## Mean nearest-neighbour distance and maximum zone-centre phonon frequency without LO shift of crystals of space group Pmn2_1

The mean nearest-neighbour distance and maximum zone-centre phonon frequency without LO shift given below for 7 crystals of space group Pmn2_1 come from calculations with PET-MAD-S 1.6 in UPET. The mean atomic mass is not a result of the calculations but follows directly from the formula.

```json
[
  {"crystal": "HfMoO5", "mean atomic mass (u)": 50.63, "mean nearest-neighbour distance (Å)": 1.88, "max. phonon at Γ, no LO shift (cm⁻¹)": 959.6},
  {"crystal": "SrMgF4", "mean atomic mass (u)": 31.32, "mean nearest-neighbour distance (Å)": 2.12, "max. phonon at Γ, no LO shift (cm⁻¹)": 532.5},
  {"crystal": "RuWP2", "mean atomic mass (u)": 86.71, "mean nearest-neighbour distance (Å)": 2.42, "max. phonon at Γ, no LO shift (cm⁻¹)": 396.8},
  {"crystal": "ZrPtSi2", "mean atomic mass (u)": 85.62, "mean nearest-neighbour distance (Å)": 2.57, "max. phonon at Γ, no LO shift (cm⁻¹)": 381.8},
  {"crystal": "IrAsS", "mean atomic mass (u)": 99.73, "mean nearest-neighbour distance (Å)": 2.38, "max. phonon at Γ, no LO shift (cm⁻¹)": 361.6},
  {"crystal": "IrSbS", "mean atomic mass (u)": 115.35, "mean nearest-neighbour distance (Å)": 2.48, "max. phonon at Γ, no LO shift (cm⁻¹)": 335.8},
  {"crystal": "IrBiS", "mean atomic mass (u)": 144.42, "mean nearest-neighbour distance (Å)": 2.50, "max. phonon at Γ, no LO shift (cm⁻¹)": 329.4}
]
```

The maximum zone-centre phonon frequency without LO shift tends to run against the mean atomic mass, being lower for most crystals whose mean atomic mass is higher. HfMoO5 and SrMgF4 run against this tendency. Although the mean atomic mass of HfMoO5 is higher, 50.63 u as against 31.32 u, its maximum zone-centre phonon frequency without LO shift (959.6 cm⁻¹) is higher than that of SrMgF4 (532.5 cm⁻¹). Across the table, the maximum zone-centre phonon frequency without LO shift ranges from 329.4 cm⁻¹ for IrBiS to 959.6 cm⁻¹ for HfMoO5.